For 7 films with (11-20) faces, the table gives the ionisation energy, minimum direct gap and electron affinity as calculated with revPBE+D3(BJ). The calculations were run in SIESTA. The crystal structures were relaxed beforehand with a different method, PBEsol.

```
crystal             crystal structure   film  ionisation energy (eV)  minimum direct gap (eV)  electron affinity (eV)
Li2Ag2BrCl3(11-20)                R3m  3.8 Å                     6.4                    3.455                   2.936
Al3In2As2P3(11-20)                R3m  8.1 Å                     5.3                    1.634                   3.897
AlB2N3(11-20)                    P3m1  8.2 Å                     5.1                    2.444                   2.875
GaAlSb2(11-20)                    R3m  8.7 Å                     4.5                    1.130                   3.759
MgGeN2(11-20)                    P3m1  8.0 Å                     4.5                    0.897                   3.628
MgZn3CdS5(11-20)                  R3m  3.9 Å                     6.1                    3.176                   2.889
LaGaO3(11-20)                    R-3c  8.3 Å                     5.9                    2.908                   3.050
```

On average, the ionisation energy is 5.0 eV for the 3 crystals that contain aluminium and 5.7 eV for the remaining ones. Crystals with a higher ionisation energy mostly have a larger minimum direct gap as well. Al3In2As2P3(11-20) and AlB2N3(11-20) go against this. The ionisation energy of Al3In2As2P3(11-20) is higher (5.3 eV against 5.1 eV), but its minimum direct gap is smaller than that of AlB2N3(11-20) (1.634 eV against 2.444 eV).